For 11 crystals that contain potassium, minimum direct gaps were calculated with WC, using FLEUR. The table gives the results. The crystal structures were relaxed beforehand with PBE. Unlike the other columns, the mean atomic mass needs no calculation. The formula fixes it.

```
crystal                    mean atomic mass (u)  minimum direct gap (eV)
KZrCuS3 (Cmcm)                            48.34                    0.588
KAg3O2 (P-3m1)                            65.78                    1.391
KNaTaNbO6 (Pmmm)                          43.19                    1.834
KLiAu2S2 (Amm2)                           84.02                    2.042
K8Te3Se (Pm-3m)                           64.55                    2.042
KCdCl3 (cubic perovskite)                 51.57                    2.235
KAs4IO6 (P6/mmm)                          46.81                    2.769
K2IBr (P4/mmm)                            71.25                    3.260
K2HCl (P4/mbm)                            28.66                    3.769
K4I3Cl (Pm-3m)                            71.57                    3.997
KCaCl3 (cubic perovskite)                 37.11                    5.033
```

Across these crystals, minimum direct gap does not follow mean atomic mass in any clear way.